## Log entry, crystals that contain antimony: Fermi velocity and density of states near the Fermi level

We ran PBE+D3(BJ) calculations in GPAW 26.7.0 on 11 crystals that contain antimony and collected their Fermi velocity and density of states near the Fermi level in the table below. Keep in mind that the geometries were taken from a PBEsol relaxation done beforehand. The mean atomic mass column is taken from the formula, not from any of the runs.

```
crystal,mean Fermi velocity (×10⁵ m/s),DOS within 0.2 eV of the Fermi level (states/eV per atom),mean atomic mass (u)
InBSb2 (P3m1),4.8,0.24,92.29
BeGeSb2 (P3m1),4.8,0.15,81.29
Ca2SnSb (Amm2),4.8,0.56,80.16
InAlSb2 (P-6m2),5.7,0.66,96.33
AuSbAsI (R3m),5.8,0.62,130.14
CuSbSe2 (R-3m),6.3,0.23,85.81
InBSbP (Pmm2),6.7,0.45,69.59
MgAgSb (half-Heusler),7.3,0.17,84.64
AlGaSbN (Pmm2),7.6,0.30,58.12
Ag3Sb (Pmm2),9.2,0.28,111.34
InSb (I-4m2),12.1,0.40,118.29
```

The Fermi velocity barely differs between InAlSb2 (5.7 ×10⁵ m/s) and AuSbAsI (5.8 ×10⁵ m/s). The mean atomic mass does: 96.33 u against 130.14 u. In this table, the Fermi velocity and the mean atomic mass show no clear relation to each other.